Calculated distance to the site's neighbours and change in volume per atom of point defects in crystals that contain tellurium

Listed here are 12 point defects in crystals that contain tellurium with their distance to the site's neighbours and change in volume per atom, all calculated with PBEsol using GPAW.

| crystal | crystal structure | defect | mean distance to neighbours (Å) | change in volume (%) |
|---|---|---|---|---|
| Rb2TeSe4 | C2/m | 25% Nb | 2.4854 | 3.49 |
| Sn2TeS | R-3m | Bi-doped, cell of 28 atoms | 3.0166 | 0.43 |
| MgZn5Te2S4 | P3m1 | 25% N | 2.3187 | -4.25 |
| Cd3TeSeS | P3m1 | Bi-doped, −1.5% biaxial strain in the (0001) plane, cell of 24 atoms | 2.8051 | 0.97 |
| Li3TlTe3 | Pm-3m | Hg-doped, cell of 28 atoms | 2.8888 | -1.33 |
| GaCuTe2 | I-42d | Sb-doped, cell of 32 atoms | 2.5551 | -0.21 |
| ZnTe | P6_222 | 16.7% Bi | 2.7501 | 1.03 |
| Ge2BiSbTe5 | Cm | Pb-doped, cell of 36 atoms | 3.1417 | 0.30 |
| SnTe2 | Pa-3 | Br-doped, cell of 24 atoms | 3.1211 | -1.47 |
| Ge4TeSe3 | R3m | Bi-doped, cell of 32 atoms | 2.8683 | 0.04 |
| Ge2SnTe2Se | P3m1 | 25% B | 2.7688 | -5.98 |
| Te4Se5 | P1 | 6.25% I | 2.9138 | 1.21 |

The distance to the site's neighbours ranges from 2.3187 Å for MgZn5Te2S4 with 25% N to 3.1417 Å for Pb-doped Ge2BiSbTe5. No clear pattern links the distance to the site's neighbours to the change in volume per atom in these data. The 3 crystals that contain tin have a mean distance to the site's neighbours of 2.9688 Å, against 2.7474 Å for the rest. Compare ZnTe with 16.7% Bi and Ge2SnTe2Se with 25% B: the distance to the site's neighbours differs little (2.7501 Å against 2.7688 Å), while the change in volume per atom differs markedly (1.03 % against -5.98 %).